### Results for magnesium-doped crystals: distance to the site's neighbours and change in volume per atom

The table below lists the distance to the site's neighbours and change in volume per atom of 12 magnesium-doped crystals, calculated with PBEsol in VASP 6.6.1.

```
crystal      crystal structure                                                               defect  mean distance to neighbours (Å)  change in volume (%)
TlBiSe2                   R-3m                                           Mg-doped, cell of 28 atoms                           2.8087                 −3.11
CdO                zinc blende                                           Mg-doped, cell of 32 atoms                           1.9880                 −2.02
AlIn2P3                   P3m1                                           Mg-doped, cell of 24 atoms                           2.4876                 −0.58
Ga2In2SbAs3                R3m                                           Mg-doped, cell of 32 atoms                           2.5634                 −0.51
Na2Cd3S4                 P-43m                                           Mg-doped, cell of 36 atoms                           2.4880                 −0.27
LiH                       R-3m  Mg-doped, −2.4% biaxial strain in the (111) plane, cell of 54 atoms                           1.9467                  0.56
AlGaIn2Sb4               P-4m2                                           Mg-doped, cell of 32 atoms                           2.7672                  0.85
ZnSe                  wurtzite                                           Mg-doped, cell of 36 atoms                           2.5411                  0.92
Si9Ge                      R3m                                           Mg-doped, cell of 40 atoms                           2.5698                  1.02
Al5Ga3N8                    Pm                                           Mg-doped, cell of 32 atoms                           2.0457                  1.35
Al2O3                     C2/m                                           Mg-doped, cell of 30 atoms                           2.0569                  1.91
NiSi2                 fluorite                                           Mg-doped, cell of 48 atoms                           2.5315                  2.94
```

At the top of the range for distance to the site's neighbours was Mg-doped TlBiSe2 with 2.8087 Å. At the bottom was Mg-doped LiH with 1.9467 Å. The distance to the site's neighbours did not follow the change in volume per atom in any clear way here. We split the table into the 3 crystals that contain indium and the rest. Their mean distances to the site's neighbours were 2.6061 Å and 2.3307 Å.